I ran PBEsol calculations in the unnamed plane-wave code for 11 crystals that contain aluminium, and the table below gives the transverse speed of sound, Young's modulus and volume per atom that came out of them.

```
crystal      structure  transverse speed of sound (km/s)  Young's modulus (GPa)  volume per atom (Å³)
Ta2AlC             R3m                              3.33                    323                  14.1
Nb3Al2W3           R32                              2.94                    258                  16.0
Y2AlN3            Immm                              4.30                    255                  12.5
Al4NiPtIrRu       Pmmm                              2.98                    241                  13.1
AlCuAgIr          P3m1                              2.48                    186                  14.2
Sc2AlSi2          Immm                              4.61                    174                  17.2
Al2GaInS6           R3                              3.30                    110                  18.4
AlCuAg            P3m1                              2.27                    106                  14.5
Al2Cu2S3O           Pm                              2.96                     95                  14.9
Al3In2As2P3        R3m                              3.05                     94                  23.3
ZnAlSbSe           R3m                              2.42                     71                  25.9
```

The volume per atom and the Young's modulus broadly run against each other here, so that a larger volume per atom usually comes with a lower Young's modulus. Not every pair fits, though. Nb3Al2W3 has a volume per atom of 16.0 Å³ and AlCuAgIr one of 14.2 Å³, so Nb3Al2W3 is the one with the larger volume per atom, and still its Young's modulus of 258 GPa is higher than the 186 GPa of AlCuAgIr. Ta2AlC and Y2AlN3 go against it too, since Ta2AlC has the larger volume per atom (14.1 Å³ against 12.5 Å³) and yet its Young's modulus is higher than that of Y2AlN3 (323 GPa against 255 GPa). No crystal in the table has a volume per atom above that of ZnAlSbSe, which is 25.9 Å³, or below that of Y2AlN3, which is 12.5 Å³. For Ta2AlC and AlCuAgIr the volume per atom is nearly the same, 14.1 Å³ against 14.2 Å³, whereas the Young's modulus differs markedly, 323 GPa against 186 GPa. These calculations do not settle whether each of these crystals can be made, and some of them exist only on paper.